## Calculated work function, mean nearest-neighbour distance and surface energy of films that contain aluminium

The table below lists work function, mean nearest-neighbour distance and surface energy for 10 films that contain aluminium, all calculated with PBEsol in VASP 6.6.1.

| crystal | crystal structure | film | work function (eV) | mean nearest-neighbour distance (Å) | surface energy (J/m²) |
|---|---|---|---|---|---|
| Al3Ni2Rh(001) | C2/m | 6.2 Å | 4.880 | 2.463 | 1.7 |
| AlP(11-20) | NiAs type | 7.2 Å | 5.662 | 2.451 | 0.8 |
| AlMoB(001) | Cmcm | 7.7 Å | 4.427 | 2.141 | 3.1 |
| Al7Co(010) | C2/m | 5.7 Å | 4.214 | 2.567 | 1.2 |
| Al3Cu2(101) | I4/mmm | 5.4 Å | 4.365 | 2.486 | 1.3 |
| AlCuTe2(11-20) | R-3m | 5.9 Å | 4.512 | 2.691 | 0.6 |
| Al5Cu4Au(010) | Cm | 4.1 Å | 4.674 | 2.507 | 1.3 |
| Al5Ni2(110) | C2/m | 10.6 Å | 4.115 | 2.430 | 1.5 |
| AlCo(110) | CsCl type | 8.0 Å | 4.946 | 2.413 | 2.4 |
| MgAl4(001) | C2/m | 18.7 Å | 4.293 | 2.836 | 1.2 |

A larger mean nearest-neighbour distance goes, on the whole, with a lower surface energy. Compared with AlP(11-20), Al5Cu4Au(010) has a larger mean nearest-neighbour distance, 2.507 Å against 2.451 Å. Even so, its surface energy of 1.3 J/m² is higher than that of AlP(11-20), 0.8 J/m². Of the crystals listed, AlMoB(001) has the highest surface energy, 3.1 J/m², and AlCuTe2(11-20) the lowest, 0.6 J/m².